The surface energy, work function and density of states near the Fermi level of films with (010) faces from calculation

We calculated the surface energy, work function and density of states near the Fermi level of 21 films with (010) faces with PBEsol in CP2K. The table collects the results.

| crystal | crystal structure | film | surface energy (J/m²) | work function (eV) | DOS within 0.2 eV of the Fermi level (states/eV per atom) |
|---|---|---|---|---|---|
| YGe(010) | Cmcm | 10.8 Å | 1.076 | 2.5 | 0.53 |
| MgAl5(010) | C2/m | 7.3 Å | 1.004 | 3.9 | 0.48 |
| CoNiSi2(010) | Pmc2_1 | 17.3 Å | 3.344 | 3.9 | 0.42 |
| Hf3P2(010) | Pnma | 5.3 Å | 2.352 | 4.0 | 0.83 |
| HfTiSi2(010) | Pmc2_1 | 15.3 Å | 2.651 | 4.1 | 0.60 |
| VSn2(010) | Fddd | 4.7 Å | 0.973 | 4.3 | 0.95 |
| Mo2Si3Ge(010) | Amm2 | 9.1 Å | 2.279 | 4.3 | 0.45 |
| GaNiIrBi(010) | Pmn2_1 | 10.5 Å | 1.426 | 4.4 | 0.64 |
| WSiGe(010) | Cm | 9.2 Å | 2.158 | 4.5 | 0.56 |
| TiWAsP(010) | Imm2 | 9.9 Å | 2.342 | 4.6 | 0.51 |
| CoAgAs4(010) | P2_1/c | 12.0 Å | 0.716 | 4.6 | 0.36 |
| Ta2AsP(010) | Imm2 | 5.1 Å | 2.900 | 4.7 | 0.93 |
| NiPdSi(010) | Amm2 | 5.6 Å | 1.810 | 4.8 | 0.41 |
| PdPtSi2(010) | P2_1/m | 5.3 Å | 1.714 | 4.8 | 0.42 |
| TaNbW2Mo2(010) | Amm2 | 4.5 Å | 3.110 | 4.9 | 1.06 |
| Al3CoNiPt(010) | Amm2 | 6.2 Å | 1.768 | 4.9 | 0.53 |
| TiTaMo2(010) | Imm2 | 6.7 Å | 2.883 | 4.9 | 1.21 |
| PtIrGe2(010) | Pmn2_1 | 11.0 Å | 2.206 | 4.9 | 0.51 |
| Al3CoRhRu(010) | Amm2 | 8.3 Å | 2.523 | 5.0 | 0.72 |
| NiP(010) | Pbca | 10.3 Å | 1.140 | 5.1 | 0.49 |
| TaW(010) | Cmme | 9.2 Å | 3.083 | 5.1 | 0.77 |

Al3CoRhRu(010) and NiP(010) have nearly the same work function (5.0 eV and 5.1 eV) but clearly different values of surface energy (2.523 J/m² and 1.140 J/m²). Across the table, the work function gives no clear indication of the surface energy. Crystals that contain germanium (4 in the table) average 4.0 eV in work function, the others 4.6 eV.